The following table summarises calculated ionisation energy, mean nearest-neighbour distance and minimum direct gap for 16 films with (11-20) faces, obtained with r2SCAN in the unnamed code.

```
crystal,crystal structure,film,ionisation energy (eV),mean nearest-neighbour distance (Å),minimum direct gap (eV)
Al3As2P(11-20),P3m1,4.0 Å,6.068,2.3393,2.563
GaInSb2(11-20),R3m,6.7 Å,4.817,2.6985,0.676
AlP(11-20),wurtzite,5.8 Å,6.000,2.3270,1.822
MgZn2P2(11-20),P-3m1,5.9 Å,5.093,2.4340,1.077
Zn3Hg2SeS4(11-20),R3m,5.9 Å,6.152,2.3469,2.057
ZnBe3Te2S2(11-20),R3m,9.6 Å,5.604,2.2164,2.678
ScInS2(11-20),P6_3/mmc,9.2 Å,4.327,2.6099,1.304
InGaZnO4(11-20),R3m,5.0 Å,5.949,1.9303,1.618
Si3Ge2SnC2(11-20),P3m1,9.0 Å,4.894,2.0808,0.322
Sr2Au2AsP(11-20),P-6m2,8.8 Å,3.770,2.6649,0.692
KBiS2(11-20),R-3m,10.4 Å,4.458,2.8119,1.439
CaClF(11-20),P6_3/mmc,9.8 Å,6.783,2.4272,5.743
ScTlS2(11-20),P6_3/mmc,5.6 Å,4.661,2.6038,1.634
AlGaBi2(11-20),P3m1,6.7 Å,4.722,2.7384,0.904
Ga3InSb2As2(11-20),P3m1,10.7 Å,4.895,2.5272,0.890
Cd5SeS4(11-20),R3m,8.5 Å,6.200,2.4984,2.021
```

Sorting the crystals by minimum direct gap reveals a general tendency for the ionisation energy to be higher where the minimum direct gap is larger. A counterexample is provided by ScInS2(11-20), whose minimum direct gap of 1.304 eV is larger than the 0.322 eV of Si3Ge2SnC2(11-20), while its ionisation energy of 4.327 eV is lower than that of Si3Ge2SnC2(11-20), which is 4.894 eV. Likewise, KBiS2(11-20) does not follow the tendency when set beside Ga3InSb2As2(11-20). Its minimum direct gap of 1.439 eV is larger than the 0.890 eV of Ga3InSb2As2(11-20), while its ionisation energy, at 4.458 eV, is lower than the 4.895 eV of Ga3InSb2As2(11-20). For InGaZnO4(11-20) and ScTlS2(11-20), the minimum direct gap takes almost the same value (1.618 eV and 1.634 eV), whereas the ionisation energy clearly does not (5.949 eV and 4.661 eV).